The table below lists the density, formation energy and volume per atom of 8 crystals that contain niobium, as calculated with PET-OMAD-S in UPET.

```
crystal    structure  density (g/cm³)  formation energy (eV/atom)  volume per atom (Å³)
HfNb3N4         R-3m            9.965                       −1.37                10.690
Ta3NbC4        Pm-3m           12.950                       −0.68                10.960
Sc5Nb           Pmm2            4.036                        0.07                21.785
ScNbSi4         F222            4.593                       −0.56                15.076
Ta6NbC7         Immm           13.671                       −0.68                10.955
NbP2          P6/mmm            5.968                        0.00                14.361
NbIn3N4        Pm-3m            8.397                        0.03                12.196
TaNb2V3N6       Amm2            8.851                       −1.28                 9.437
```

The highest density in the table is found for Ta6NbC7, at 13.671 g/cm³, and the lowest density for Sc5Nb, at 4.036 g/cm³. On the whole, a higher density is accompanied by a smaller volume per atom, though some exceptions occur. Exceptions do occur. For Ta3NbC4, a density of 12.950 g/cm³ is found together with a volume per atom of 10.960 Å³, and for TaNb2V3N6, a density of 8.851 g/cm³ together with a volume per atom of 9.437 Å³. Thus Ta3NbC4 has the higher density, but its volume per atom is larger. That Ta3NbC4 is denser than TaNb2V3N6 follows from the mean atomic masses, 85.5 u and 50.3 u. The heavier atoms of Ta3NbC4 outweigh the effect of its larger volume per atom. If the crystals that contain tantalum are taken separately, 3 in number, their mean density is found to be 11.824 g/cm³, compared with 6.592 g/cm³ for the remainder.